## Crystals of space group P-4m2 that contain arsenic, calculated band gaps

For 8 crystals of space group P-4m2 that contain arsenic, GPAW calculations at the PBE+D3(BJ) level give the band gaps shown below. Structures were relaxed beforehand with PBEsol. The mean atomic mass is derived from the formula alone.

| crystal | mean atomic mass (u) | band gap (eV) |
|---|---|---|
| In2SbAs | 106.6 | 0.00 |
| In6SbAs2P3 | 87.8 | 0.00 |
| Ga2SbAs | 84.0 | 0.00 |
| In2AsP | 83.9 | 0.15 |
| AlGa2In3As6 | 80.0 | 0.19 |
| In2AsN | 79.6 | 0.00 |
| Al2SbAs | 62.7 | 0.74 |
| Li2Zn2AsP | 41.8 | 1.01 |

As band gap rises, mean atomic mass mostly falls. Compare In2AsP with In2AsN. With 0.15 eV, In2AsP has the larger band gap (against 0.00 eV), yet its mean atomic mass of 83.9 u is higher than the 79.6 u of In2AsN.

With PBE+D3(BJ), calculated band gaps tend to be smaller than measured ones.